## Density, band gap and mean nearest-neighbour distance of crystals that contain germanium

Below are density, band gap and mean nearest-neighbour distance for 8 crystals that contain germanium. They come from calculations with PBEsol, carried out in ABINIT.

\begin{tabular}{lrrrr}
\hline
crystal & structure & density (g/cm³) & band gap (eV) & mean nearest-neighbour distance (Å) \\
\hline
LiAlGe & half-Heusler & 3.342 & 0.0 & 2.58 \\
Cs2Ge2I3Cl3 & P-4m2 & 4.302 & 0.3 & 2.96 \\
Si3GeO8 & Immm & 4.805 & 3.9 & 1.78 \\
Zr2SiGeO8 & Cmm2 & 5.384 & 2.5 & 1.87 \\
SiGe2 & I4/mmm & 5.504 & 0.0 & 2.71 \\
Si2GeSnO8 & P-1 & 5.643 & 2.5 & 1.81 \\
SiGePbC & R3m & 7.453 & 0.0 & 2.20 \\
NbGe & P2\_13 & 8.283 & 0.0 & 2.59 \\
\hline
\end{tabular}

On the whole, the mean nearest-neighbour distance falls as the band gap rises: where the band gap is larger, the mean nearest-neighbour distance is mostly smaller. Cs2Ge2I3Cl3 and LiAlGe go against this tendency. Cs2Ge2I3Cl3 has the larger band gap (0.3 eV against 0.0 eV), yet its mean nearest-neighbour distance is larger (2.96 Å against 2.58 Å). The largest mean nearest-neighbour distance in the table belongs to Cs2Ge2I3Cl3 (2.96 Å), the smallest to Si3GeO8 (1.78 Å).

Whether all of these crystals can be made is not something these calculations can tell. Some exist only on paper.